Below are Fermi velocity, transverse speed of sound and Young's modulus of 10 crystals that contain titanium. None of the values is measured. They were computed in Quantum ESPRESSO 7.5 with PBEsol.

```json
[
  {"crystal": "TiTaNb2", "structure": "Heusler", "mean Fermi velocity (×10⁵ m/s)": 4.18, "transverse speed of sound (km/s)": 1.644, "Young's modulus (GPa)": 77},
  {"crystal": "TiTaCu2", "structure": "Pmmm", "mean Fermi velocity (×10⁵ m/s)": 4.04, "transverse speed of sound (km/s)": 2.324, "Young's modulus (GPa)": 154},
  {"crystal": "TiAl3", "structure": "I4/mmm", "mean Fermi velocity (×10⁵ m/s)": 4.67, "transverse speed of sound (km/s)": 5.187, "Young's modulus (GPa)": 218},
  {"crystal": "TiB", "structure": "rock salt", "mean Fermi velocity (×10⁵ m/s)": 5.78, "transverse speed of sound (km/s)": 4.413, "Young's modulus (GPa)": 219},
  {"crystal": "TiSe", "structure": "WC type", "mean Fermi velocity (×10⁵ m/s)": 2.22, "transverse speed of sound (km/s)": 3.771, "Young's modulus (GPa)": 221},
  {"crystal": "TiMo2", "structure": "I4/mmm", "mean Fermi velocity (×10⁵ m/s)": 5.05, "transverse speed of sound (km/s)": 3.301, "Young's modulus (GPa)": 247},
  {"crystal": "TiAlN2", "structure": "P4/mmm", "mean Fermi velocity (×10⁵ m/s)": 6.63, "transverse speed of sound (km/s)": 6.369, "Young's modulus (GPa)": 471},
  {"crystal": "TiIr3", "structure": "Cu3Au type", "mean Fermi velocity (×10⁵ m/s)": 4.88, "transverse speed of sound (km/s)": 3.187, "Young's modulus (GPa)": 471},
  {"crystal": "TiNbC2", "structure": "P4/mmm", "mean Fermi velocity (×10⁵ m/s)": 6.43, "transverse speed of sound (km/s)": 5.686, "Young's modulus (GPa)": 511},
  {"crystal": "TiWC2", "structure": "P4/mmm", "mean Fermi velocity (×10⁵ m/s)": 7.13, "transverse speed of sound (km/s)": 4.687, "Young's modulus (GPa)": 569}
]
```

The Fermi velocity and the Young's modulus tend to rise together. Crystals with a higher Fermi velocity mostly have a higher Young's modulus. The trend fails for TiTaNb2 and TiSe. By Fermi velocity, TiTaNb2 is ahead: 4.18 ×10⁵ m/s against 2.22 ×10⁵ m/s. By Young's modulus, the result is lower for TiTaNb2: 77 GPa against 221 GPa. The Young's modulus spans from 77 GPa for TiTaNb2 to 569 GPa for TiWC2.